Work function, mean nearest-neighbour distance and maximum atomic spin moment across films with (110) faces

The table below lists work function, mean nearest-neighbour distance and maximum atomic spin moment for 8 films with (110) faces. These are calculated values, obtained with PBE using VASP 6.6.1.

```
crystal          crystal structure                     film  work function (eV)  mean nearest-neighbour distance (Å)  max. spin moment of an atom (μB)
Ti2TaN3(110)                     –   9 Å, Ta at the surface                 4.2                                2.101                               0.1
TiV3Co3Si2(110)                  –  12 Å, Ti at the surface                 4.1                                2.317                               0.6
Fe2CoAu(110)                  Pmmm                    6.5 Å                 4.7                                2.444                               2.9
Fe3Co2Ni(110)               P4/mmm                    8.1 Å                 4.8                                2.408                               2.9
FeNi(110)                        –   9 Å, Fe at the surface                 4.6                                2.478                               3.0
MnCoNi2(110)                  Pmmm                    8.3 Å                 4.7                                2.446                               3.7
MnFeNi(110)                      –   8 Å, Fe at the surface                 4.4                                2.450                               3.8
MnNiSb(110)           half-Heusler                   10.4 Å                 4.5                                2.507                               3.8
```

In most cases, a crystal whose maximum atomic spin moment is larger also has a mean nearest-neighbour distance that is larger. An example that does not fit is MnCoNi2(110) against FeNi(110): 3.7 μB against 3.0 μB in maximum atomic spin moment, but 2.446 Å against 2.478 Å in mean nearest-neighbour distance, so the mean nearest-neighbour distance of MnCoNi2(110) is smaller. Averaged over the 5 entries that contain nickel, the maximum atomic spin moment is 3.4 μB, compared with 1.2 μB for the remaining ones.